Below are 11 crystals with the rock-salt structure. For each one, the table shows the Debye temperature, lattice parameter a, Poisson's ratio and longitudinal speed of sound that come out of our r2SCAN calculations in VASP 6.6.1.

```
crystal  elastic Debye temperature (K)  a (Å)  Poisson's ratio  longitudinal speed of sound (km/s)
CoSe                               367   4.91           0.3107                               5.158
TaSi                               360   5.13           0.2977                               5.177
KF                                 334   5.32           0.2829                               4.866
PbS                                235   5.97           0.2665                               3.743
SnS                                292   5.81           0.2629                               4.508
PbSe                               205   6.18           0.2600                               3.363
YSb                                278   6.21           0.2411                               4.471
LiI                                202   6.00           0.2271                               3.088
SrSe                               272   6.28           0.2269                               4.355
GaN                                730   4.22           0.2249                               7.848
MgS                                592   5.19           0.2098                               7.708
```

Lattice parameter a and Debye temperature tend to pull in opposite directions here: a larger lattice parameter a usually comes with a lower Debye temperature. SrSe breaks this: its lattice parameter a is 6.28 Å against 6.00 Å for LiI, so it has the larger lattice parameter a, yet its Debye temperature of 272 K is higher than the 202 K of LiI. With 5.13 Å for TaSi and 5.19 Å for MgS, the lattice parameter a barely differs, yet we get 360 K and 592 K for the Debye temperature.